**Computed distance to the site's neighbours, substitution energy and change in volume per atom for a set of lead-doped crystals**

The table lists the distance to the site's neighbours, substitution energy and change in volume per atom of 20 lead-doped crystals, calculated with r2SCAN in the unnamed plane-wave code.

| crystal | crystal structure | defect | mean distance to neighbours (Å) | substitution energy (eV) | change in volume (%) |
|---|---|---|---|---|---|
| Ba5Ga5Sn | P-6m2 | Pb-doped, cell of 44 atoms | 3.54 | 0.06 | 0.14 |
| La4InTe3 | I4/mmm | Pb-doped, cell of 32 atoms | 3.27 | −0.69 | 0.20 |
| Mo3Sn | Pm-3n | Pb-doped, cell of 32 atoms | 2.88 | 1.44 | 0.43 |
| CuSn2Sb3 | Cc | Pb-doped, cell of 36 atoms | 2.94 | 0.23 | 0.48 |
| SnSe | rock salt | Pb-doped, cell of 32 atoms | 3.05 | −0.47 | 0.51 |
| Cu5Au3Sn8 | P2/m | Pb-doped, cell of 32 atoms | 2.87 | 0.23 | 0.71 |
| InPt7 | Fm-3m | Pb-doped, cell of 32 atoms | 2.86 | 1.38 | 0.80 |
| CoSn2 | I4/mcm | Pb-doped, cell of 24 atoms | 3.17 | 0.54 | 0.94 |
| Zr5Ga3O | P6_3/mcm | Pb-doped, cell of 36 atoms | 2.83 | 2.39 | 1.05 |
| InCuTe2 | I-42d | Pb-doped, cell of 32 atoms | 3.01 | 0.92 | 1.30 |
| PtIrMo6 | Pm-3 | Pb-doped, cell of 32 atoms | 2.86 | 2.23 | 1.34 |
| Ba2SnO4 | I4/mmm | Pb-doped, cell of 35 atoms | 2.16 | 2.79 | 1.58 |
| InCuSe2 | P-4m2 | Pb-doped, cell of 32 atoms | 2.83 | 1.20 | 1.61 |
| In3Sb2P | P3m1 | Pb-doped, cell of 24 atoms | 2.93 | 1.07 | 1.68 |
| TaNO | C2/m | Pb-doped, cell of 48 atoms | 2.27 | 8.65 | 1.71 |
| Li2NbBiO6 | R3 | Pb-doped, cell of 70 atoms | 2.27 | 1.38 | 2.47 |
| Zn2GaNO2 | Cmc2_1 | Pb-doped, cell of 36 atoms | 2.22 | 3.93 | 3.24 |
| ScTaO4 | P2/c | Pb-doped, cell of 24 atoms | 2.29 | 8.15 | 3.62 |
| ZnS | P6_3mc | Pb-doped, cell of 32 atoms | 2.72 | 2.28 | 3.93 |
| Li3Bi | Fm-3m | Pb-doped, cell of 32 atoms | 3.16 | 2.51 | 6.28 |

Crystals with a larger distance to the site's neighbours generally have a lower substitution energy, though not without exception. Pb-doped Li3Bi does not follow this pattern: its distance to the site's neighbours is larger than that of Pb-doped InCuSe2 (3.16 Å against 2.83 Å), yet its substitution energy is higher (2.51 eV against 1.20 eV). Pb-doped Ba5Ga5Sn has the largest distance to the site's neighbours in the table, at 3.54 Å, while Pb-doped Ba2SnO4 has the smallest, at 2.16 Å. Splitting the table, the 6 crystals that contain oxygen give a mean distance to the site's neighbours of 2.34 Å, while the others give 3.01 Å.

These are neutral defects, with energies calculated for atoms exchanged with the pure elements.